**Computed densities of states near the Fermi level for crystals of the Cu3Au type**

In this section I turn to 7 crystals of the Cu3Au type. Their densities of states near the Fermi level, as listed below, come from calculations with RPBE that I carried out in SIESTA. The atomic positions and cell shapes are those obtained by an earlier relaxation with PBEsol. The mean atomic mass in the table is not a result of the calculations. It follows directly from the chemical formula.

| crystal | mean atomic mass (u) | DOS within 0.2 eV of the Fermi level (states/eV per atom) |
|---|---|---|
| Ru3Sb | 106.2 | 1.66 |
| CdPt3 | 174.4 | 0.96 |
| ZnPt3 | 162.7 | 0.91 |
| AgPt3 | 173.3 | 0.88 |
| TiZn3 | 61.0 | 0.76 |
| AlPt3 | 153.1 | 0.67 |
| GaPt3 | 163.7 | 0.66 |

I can see no clear relation between density of states near the Fermi level and mean atomic mass in this table. The density of states near the Fermi level ranges from 0.66 states/eV per atom for GaPt3 to 1.66 states/eV per atom for Ru3Sb.